## Calculated values of ionisation energy, band gap and electron affinity across films with (001) faces

For 20 films with (001) faces, the ionisation energy, band gap and electron affinity were calculated with SCAN using VASP 6.6.1, and the results are collected in the table below. The geometries used here were obtained from an earlier relaxation with PBEsol.

```
crystal,crystal structure,film,ionisation energy (eV),band gap (eV),electron affinity (eV)
TaAlTeO3(001),–,"10 Å, Te at the surface",4.6,0.23,4.331
SnTe(001),rock salt,6.3 Å,3.8,0.43,3.370
YN(001),–,"15 Å, Y at the surface",3.4,0.52,2.837
LaY2N3(001),–,"15 Å, La at the surface",2.0,0.53,1.485
PtP2(001),Pa-3,5.7 Å,5.6,0.63,4.981
Sc3Al2N5(001),Immm,22.8 Å,3.2,0.92,2.268
Zr3Se2O4(001),–,"8 Å, Se at the surface",6.2,1.11,5.049
PbSe(001),rock salt,12.2 Å,4.5,1.12,3.428
SnO2(001),rutile,6.4 Å,7.3,1.29,6.030
MnWO4(001),P2/c,10.0 Å,5.7,1.46,4.289
Ti3SeO5(001),–,"14 Å, Se at the surface",7.0,1.90,5.062
LuVO4(001),I4_1/a,11.0 Å,7.8,2.85,4.910
ZrO2(001),P2_1/c,10.4 Å,7.4,3.99,3.361
MgO(001),rock salt,12.6 Å,5.5,4.26,1.238
LaNbO4(001),I4_1/a,11.5 Å,7.2,4.32,2.866
RbBr(001),rock salt,17.0 Å,6.1,4.93,1.201
Na2SO4(001),Fddd,15.4 Å,7.4,5.57,1.831
LiBr(001),rock salt,16.2 Å,6.9,5.83,1.073
NaCl(001),rock salt,8.4 Å,7.1,5.89,1.167
KF(001),rock salt,10.6 Å,6.4,6.05,0.344
```

KF(001) tops the table for band gap with 6.05 eV, while TaAlTeO3(001) comes last with 0.23 eV. Sorting the table by band gap shows the ionisation energy generally increasing as well, with some exceptions. The tendency does not hold for KF(001) and LuVO4(001). The band gap is 6.05 eV for KF(001) and 2.85 eV for LuVO4(001), while the ionisation energy is 6.4 eV and 7.8 eV respectively, so the ionisation energy of KF(001) is lower. The comparison of RbBr(001) with SnO2(001) also runs counter to the trend. With 4.93 eV, RbBr(001) has the larger band gap (the value for SnO2(001) is 1.29 eV), but its ionisation energy of 6.1 eV is lower than the 7.3 eV obtained for SnO2(001). The 3 crystals that contain nitrogen have a mean band gap of 0.66 eV, compared with 3.05 eV for the rest.